### A comparison of volume per atom and lattice parameter b in crystals of space group P2_1 that contain bismuth

The 6 crystals of space group P2_1 that contain bismuth considered here were each calculated with PBEsol, using VASP, and their volume per atom and lattice parameter b are collected in the table.

<table>
<tr><th>crystal</th><th>volume per atom (Å³)</th><th>b (Å)</th></tr>
<tr><td>Pt2Bi3Sb</td><td>24.59</td><td>6.66</td></tr>
<tr><td>Pt2Bi3As</td><td>23.40</td><td>6.54</td></tr>
<tr><td>Pd2Bi2TeSe</td><td>23.33</td><td>6.54</td></tr>
<tr><td>Pt2Bi3P</td><td>22.71</td><td>6.47</td></tr>
<tr><td>Pt2BiN3</td><td>15.10</td><td>5.84</td></tr>
<tr><td>GaRu2Bi</td><td>16.44</td><td>5.12</td></tr>
</table>

- The data suggest a general tendency: where the lattice parameter b is larger, the volume per atom is usually larger too.
- Pt2BiN3 and GaRu2Bi go against this tendency. Pt2BiN3 has the larger lattice parameter b of the two (5.84 Å against 5.12 Å). Yet its volume per atom is smaller: 15.10 Å³ against 16.44 Å³.
- Of all entries, Pt2Bi3Sb has the largest lattice parameter b and GaRu2Bi the smallest lattice parameter b, at 6.66 Å and 5.12 Å respectively.